**Defect formation energy and outward shift of the neighbours in arsenic vacancies**

The table below lists 14 arsenic vacancies. For each crystal it gives the defect formation energy and outward shift of the neighbours. All values were calculated with PET-OMat-S in UPET 0.3.1.

```
crystal	crystal structure	defect	defect formation energy (eV)	mean outward shift of neighbours (Å)
BAs	–	As vacancy, sheet, cell of 31 atoms	6.2	-0.40
Al5InAs6	Cm	As vacancy (site 6 of 6), cell of 23 atoms	3.5	-0.10
Al2InAs3	P3m1	As vacancy (next to 3 Al and 1 In), cell of 53 atoms	3.3	-0.02
GaAlAs2	R3m	As vacancy (next to 1 Al and 3 Ga), cell of 27 atoms	3.2	-0.18
AlGa2As3	Imm2	As vacancy (next to 1 Al and 3 Ga), cell of 29 atoms	3.2	-0.16
AlGa4InAs6	P3m1	As vacancy (site 1 of 6), cell of 35 atoms	3.0	-0.19
BaTi2As2O	P4/mmm	As vacancy, cell of 23 atoms	2.5	0.13
Ga3Sb2As	P3m1	As vacancy, cell of 23 atoms	2.4	-0.17
AlGa5Sb2As4	Cm	As vacancy (site 2 of 4), cell of 23 atoms	2.4	-0.11
AlGaIn3As5	R3m	As vacancy (next to 1 Al and 3 In), cell of 29 atoms	2.2	-0.25
GaIn2SbAs2	P3m1	As vacancy (next to 1 Ga and 3 In), cell of 23 atoms	2.2	-0.18
GaInAs2	P-4m2	As vacancy, cell of 31 atoms	2.1	-0.02
InAs	Imm2	As vacancy, +2.25% biaxial strain in the (110) plane, cell of 31 atoms	2.1	0.01
Ge3As4	P-43m	As vacancy, cell of 27 atoms	1.4	-0.33
```

Which crystal has the highest defect formation energy? The answer is the As vacancy in BAs, with 6.2 eV. The lowest defect formation energy is found for the As vacancy in Ge3As4, with 1.4 eV. Next, compare the defect formation energy with the outward shift of the neighbours. In this table, the two show no clear relation.